This table holds calculated values, not measured ones: the density and formation energy of 11 crystals that contain nitrogen, obtained with PBE in VASP. The mean atomic mass is given by the formula and does not depend on the calculations.

```
crystal            density (g/cm³)  formation energy (eV/atom)  mean atomic mass (u)
Si5GeN8 (Cc)                 3.512                       -0.92                  23.2
KCrCuN2 (P-4m2)              3.903                       -0.01                  36.5
MgGa2N2F2 (F-43m)            4.325                       -1.13                  32.8
AlGa5As5N (Pm)               4.994                       -0.29                  63.7
Ga2B3Sb2N3 (Cm)              5.594                        0.06                  45.7
GaInAsN (Pmm2)               5.843                        0.03                  68.4
Ga2In3BN6 (P3m1)             6.175                        0.04                  48.2
TaNb2VN4 (R3m)               9.524                       -0.95                  59.2
Zr2Hf2NbN5 (C2/m)            9.967                       -1.63                  70.2
HfW2MoN4 (P3m1)             13.700                       -0.52                  87.3
Hf4W2BN (P-3m1)             14.265                       -0.28                 138.3
```

Crystals with a higher density mostly have a higher mean atomic mass as well. The tendency does not hold for Ga2In3BN6 and AlGa5As5N. The density of Ga2In3BN6 is 6.175 g/cm³ and that of AlGa5As5N is 4.994 g/cm³, but the mean atomic mass of Ga2In3BN6, 48.2 u, is lower than the 63.7 u of AlGa5As5N.

I find AlGa5As5N less dense than Ga2In3BN6 even though its atoms are heavier. Each atom occupies 21.2 Å³, against 13.0 Å³ in Ga2In3BN6, and this outweighs the extra mass. The mean density is 12.644 g/cm³ for the 3 crystals that contain hafnium and 5.484 g/cm³ for all other crystals here. The density ranges from 3.512 g/cm³ for Si5GeN8 to 14.265 g/cm³ for Hf4W2BN.